## Computed elastic constant C11, elastic constant C44 and shear modulus for crystals of two elements

The values in the table are the elastic constant C11, elastic constant C44 and shear modulus of 13 crystals of two elements, each calculated with LDA in the unnamed plane-wave code.

| crystal | structure | C11 (GPa) | C44 (GPa) | shear modulus (GPa) |
|---|---|---|---|---|
| CdAg | P4/mmm | 137.6 | 62 | 22.9 |
| ZnTe | zinc blende | 78.0 | 35 | 26.2 |
| CO2 | P4_12_12 | 374.4 | 207 | 146.6 |
| WO3 | ReO3 type | 684.0 | 70 | 135.4 |
| GeO2 | P4_12_12 | 41.9 | 45 | 22.9 |
| Mg2Ge | antifluorite | 119.4 | 47 | 46.9 |
| GeS | rock salt | 211.4 | 38 | 56.8 |
| Zn2Si | antifluorite | 111.9 | 31 | 23.9 |
| LiAg | P4/mmm | 59.9 | 38 | 14.2 |
| WGe2 | I4/mmm | 357.3 | 158 | 151.1 |
| MnFe | CsCl type | 368.4 | 180 | 115.6 |
| SiO2 | P4_12_12 | 47.4 | 70 | 38.1 |
| RuO2 | Pa-3 | 539.4 | 188 | 171.9 |

- No crystal in the table exceeded the shear modulus of RuO2, which came to 171.9 GPa, and none fell below the 14.2 GPa of LiAg.
- The elastic constant C11 and the shear modulus tended to go up together in this table.
- One exception was CdAg compared with SiO2. Its elastic constant C11 was higher, at 137.6 GPa versus 47.4 GPa, but its shear modulus, at 22.9 GPa, was lower than the 38.1 GPa of SiO2.
- The expected order also failed to hold for WO3 and WGe2. It was WO3 that had the higher elastic constant C11, 684.0 GPa against 357.3 GPa, but the shear modulus of WO3 was lower, 135.4 GPa against 151.1 GPa for WGe2.
- Where only one element changed, moving down its group, the shear modulus went down steadily: CO2 146.6 GPa, SiO2 38.1 GPa, GeO2 22.9 GPa.